Calculated density and volume per atom are tabulated for 7 crystals that contain tellurium. Calculations were done with r2SCAN in VASP. The mean atomic mass column is fixed by composition and is not a result of the calculations.

| crystal | structure | mean atomic mass (u) | density (g/cm³) | volume per atom (Å³) |
|---|---|---|---|---|
| GaInTeSe | P2/m | 97.78 | 6.3 | 25.82 |
| Na2Te | antifluorite | 57.86 | 3.0 | 31.96 |
| SnTe | R3m | 123.16 | 6.3 | 32.58 |
| Hg2TeSe | I-42d | 151.94 | 7.8 | 32.52 |
| TeSeO4 | Ima2 | 45.09 | 4.8 | 15.62 |
| Cd6Te3Se2S | C2/m | 103.94 | 6.8 | 25.55 |
| Mg5TeSe3S | Cm | 51.81 | 4.1 | 21.02 |

Of all entries, SnTe has the largest volume per atom (32.58 Å³) and TeSeO4 the smallest (15.62 Å³). A tendency is seen: as the mean atomic mass rises, the volume per atom mostly rises with it. Against this trend, the volume per atom of Cd6Te3Se2S (25.55 Å³) is smaller than that of Na2Te (31.96 Å³), even though the mean atomic mass of Cd6Te3Se2S (103.94 u) is higher than that of Na2Te (57.86 u).